# Table of density, effective electron mass and minimum direct gap for crystals of space group Cmc2_1

Below you'll find 8 crystals of space group Cmc2_1 with their density, effective electron mass and minimum direct gap. These are calculated values. The method was r2SCAN, run in VASP.

```json
[
  {"crystal": "AlB2N3", "density (g/cm³)": 3.5, "electron mass (mₑ)": 0.84, "minimum direct gap (eV)": 5.232},
  {"crystal": "RbKS3", "density (g/cm³)": 2.5, "electron mass (mₑ)": 0.63, "minimum direct gap (eV)": 1.746},
  {"crystal": "Zn3Se2S", "density (g/cm³)": 4.9, "electron mass (mₑ)": 0.15, "minimum direct gap (eV)": 2.199},
  {"crystal": "Si3GeC2", "density (g/cm³)": 3.8, "electron mass (mₑ)": 0.31, "minimum direct gap (eV)": 1.769},
  {"crystal": "Mg2HgSe2S", "density (g/cm³)": 4.7, "electron mass (mₑ)": 0.22, "minimum direct gap (eV)": 2.041},
  {"crystal": "Cs2S3", "density (g/cm³)": 3.4, "electron mass (mₑ)": 0.68, "minimum direct gap (eV)": 1.736},
  {"crystal": "BaSrSnO4", "density (g/cm³)": 6.1, "electron mass (mₑ)": 0.39, "minimum direct gap (eV)": 3.487},
  {"crystal": "Cd3Se2S", "density (g/cm³)": 5.3, "electron mass (mₑ)": 0.11, "minimum direct gap (eV)": 1.256}
]
```

Density and effective electron mass mostly move in opposite directions. Where the density is higher, the effective electron mass is usually smaller. AlB2N3 and RbKS3 go against this. AlB2N3 has the higher density, 3.5 g/cm³ against 2.5 g/cm³. Yet its effective electron mass is larger, 0.84 mₑ against 0.63 mₑ.